Maximum zone-centre phonon frequency without LO shift and band gap of crystals of space group P6_3/mmc: calculated values

The table lists the maximum zone-centre phonon frequency without LO shift and band gap of 11 crystals of space group P6_3/mmc, as calculated with optB88-vdW in CP2K.

```
crystal  max. phonon at Γ, no LO shift (cm⁻¹)  band gap (eV)
BN                                    1352.76           3.62
AlCuO2                                 824.77           1.69
WSe2                                   296.26           1.02
MoSe2                                  334.83           0.91
Li3Sb                                  419.70           0.63
AlAuO2                                 761.59           0.59
LiTaTe2                                348.55           0.58
BaAgBi                                 118.96           0.00
Ge                                     263.14           0.00
TaS2                                   399.93           0.00
ReTe2                                  213.53           0.00
```

Where the maximum zone-centre phonon frequency without LO shift is higher, the band gap is mostly larger too. One exception is given by AlAuO2, whose maximum zone-centre phonon frequency without LO shift (761.59 cm⁻¹) is higher than that of WSe2 (296.26 cm⁻¹) while its band gap (0.59 eV) is smaller than that of WSe2 (1.02 eV). TaS2 and MoSe2 also depart from the tendency. Although a higher maximum zone-centre phonon frequency without LO shift is obtained for TaS2 (399.93 cm⁻¹, compared with 334.83 cm⁻¹ for MoSe2), its band gap of 0.00 eV is smaller than the 0.91 eV found for MoSe2.